I computed Poisson's ratio, elastic constant C44 and elastic constant C11 for 9 crystals with the hcp structure with PBEsol, using VASP. The results are in the table.

```
crystal  Poisson's ratio  C44 (GPa)  C11 (GPa)
In                0.4631        4.2      45.89
Ru                0.2436      206.0     628.50
Zr                0.3551       22.6     144.90
Tc                0.2983      147.4     534.74
Zn                0.3383       34.7     160.70
Sr                0.2682        6.2      21.28
Hf                0.2903       51.9     189.99
Rb                0.3894        0.9       4.73
Co                0.2884      110.5     412.21
```

The elastic constant C11 is highest for Ru, with 628.50 GPa, and lowest for Rb, with 4.73 GPa. Crystals with a higher elastic constant C11 mostly have a higher elastic constant C44 too. In and Sr go against this. In has the higher elastic constant C11 (45.89 GPa against 21.28 GPa), yet its elastic constant C44 is lower: 4.2 GPa against 6.2 GPa.